Crystals that contain tellurium: calculated Grüneisen parameter, linear thermal expansion coefficient at 300 K and maximum zone-centre phonon frequency without LO shift

We calculated the Grüneisen parameter, linear thermal expansion coefficient at 300 K and maximum zone-centre phonon frequency without LO shift of 11 crystals that contain tellurium with PBEsol in VASP 6.6.1. The results are collected in the table below.

| crystal | Grüneisen parameter at 300 K | linear thermal expansion at 300 K (×10⁻⁶/K) | max. phonon at Γ, no LO shift (cm⁻¹) |
|---|---|---|---|
| InTe (rock salt) | 2.059 | 19.93 | 89.5 |
| BaTe (rock salt) | 1.462 | 14.81 | 95.7 |
| CdPb3Te4 (R-3m) | 2.115 | 19.08 | 119.4 |
| KLaTe2 (R-3m) | 1.346 | 18.35 | 146.2 |
| RbYTe2 (R-3m) | 1.357 | 17.07 | 178.6 |
| Ca4Te3Se (Pm-3m) | 1.609 | 16.83 | 192.1 |
| ZnCu2GeTe4 (I-42m) | 0.932 | 8.17 | 221.6 |
| MgCd2Te2Se (P3m1) | 0.448 | 4.50 | 245.6 |
| MgCd2Te3 (P3m1) | 0.443 | 4.39 | 256.3 |
| NbCu3Te4 (P-43m) | 0.833 | 11.95 | 261.5 |
| Mg4TeSe3 (Cm) | 0.352 | 3.68 | 300.6 |

In general, the Grüneisen parameter is smaller where the maximum zone-centre phonon frequency without LO shift is higher, although there are exceptions. Compare Ca4Te3Se and KLaTe2. Ca4Te3Se has the higher maximum zone-centre phonon frequency without LO shift, 192.1 cm⁻¹ against 146.2 cm⁻¹. Its Grüneisen parameter, however, is larger: 1.609 against 1.346.